Calculations with rigid-ion Morse in LAMMPS give the shear modulus and transverse speed of sound of 12 crystals that contain scandium, collected in the table below. Of all the numbers in the table, only the mean atomic mass is fixed by the formula instead of calculated.

| crystal | mean atomic mass (u) | shear modulus (GPa) | transverse speed of sound (km/s) |
|---|---|---|---|
| ScAlO3 (cubic perovskite) | 24 | 109.83 | 5.24 |
| ScAlO3 (R3c) | 24 | 106.20 | 5.17 |
| ScAl3O6 (R32) | 22 | 102.73 | 5.09 |
| Sc2O3 (R-3c) | 28 | 99.19 | 5.04 |
| Sc2Sn2O7 (Fd-3m) | 40 | 95.86 | 4.19 |
| ScAlO3 (Imma) | 24 | 93.86 | 4.81 |
| Sc2Ti2O7 (Fd-3m) | 27 | 79.56 | 4.43 |
| Sc2ZrO5 (Cmc2_1) | 33 | 75.10 | 4.35 |
| ScAlO3 (Cm) | 24 | 73.66 | 4.43 |
| Sc2SnO5 (Cmcm) | 36 | 70.67 | 3.97 |
| SrSc2TiO6 (Imm2) | 32 | 60.72 | 3.78 |
| LiScO2 (P-6m2) | 21 | 51.48 | 4.12 |

Looking at shear modulus alone, ScAlO3 (cubic perovskite) leads with 109.83 GPa, and LiScO2 trails with 51.48 GPa. Where the transverse speed of sound is higher, the shear modulus is mostly higher too. Not every pair fits. With a transverse speed of sound of 4.43 km/s, ScAlO3 (Cm) is ahead of Sc2Sn2O7 at 4.19 km/s, but its shear modulus of 73.66 GPa is lower than the 95.86 GPa of Sc2Sn2O7. On average, the shear modulus comes to 97.26 GPa for the 5 crystals that contain aluminium, and to 76.08 GPa for the rest.